**Volume per atom and density of crystals of three elements**

Here we compare 14 crystals of three elements. For each one the table gives the volume per atom and density. The values come from PBE calculations in VASP.

```
crystal    structure  volume per atom (Å³)  density (g/cm³)
RbCuTe        P4/nmm                  30.3            5.056
TaPC2           P3m1                  14.6            6.724
Cd7Te5Se2        R3m                  34.4            5.464
GeSn2N4        I-42d                  13.8            6.273
LiAg2Pb      Heusler                  20.3            8.775
NbRu2N3        P-3m1                  10.1            9.256
La2PdO4         Cmce                  15.3            6.954
Cu3TeC          Pmmm                  15.6            7.015
NbTlS3          Pnma                  24.2            5.406
Li6TeC         P-6m2                  15.5            2.435
GaTlBi2       P4/mmm                  29.6            9.693
TiMoSi4         Cmme                  13.9            5.100
ScIn3O6          R-3                  13.0            6.219
Y2Ni3S2         R-3m                  17.1            5.784
```

Compare the density with the volume per atom. No clear trend links them in this set. We compute density as mean atomic mass over volume per atom. Mass in u divided by volume in Å³, times 1.6605, gives g/cm³. Cd7Te5Se2 has the largest volume per atom in the table, at 34.4 Å³. NbRu2N3 has the smallest, at 10.1 Å³.